**Data: electron affinity and band gap of films with (10-10) faces**

Below are electron affinity and band gap for 6 films with (10-10) faces. The values were computed with PW91, using VASP 6.6.1. The calculations use structures relaxed earlier with PBE.

```
crystal,crystal structure,film,electron affinity (eV),band gap (eV)
Pb4SeS3(10-10),R-3m,6.2 Å,4.35,0.30
SiGe3(10-10),P6_3mc,"13.9 Å, H-capped",3.80,0.63
PbS(10-10),P6_3mc,3.6 Å,3.45,0.83
GaIn5P6(10-10),P31m,18.7 Å,4.20,0.96
AlN(10-10),wurtzite,5.4 Å,3.22,2.50
SiC(10-10),P6_3mc,"10.7 Å, H-capped",2.46,2.59
```

As a tendency, band gap is smaller in crystals whose electron affinity is larger. One exception: GaIn5P6(10-10), with electron affinity 4.20 eV, has a band gap of 0.96 eV, while SiGe3(10-10), with electron affinity 3.80 eV, has 0.63 eV. So GaIn5P6(10-10) has the larger electron affinity but its band gap is larger. The largest band gap belongs to SiC(10-10), at 2.59 eV. The smallest belongs to Pb4SeS3(10-10), at 0.30 eV.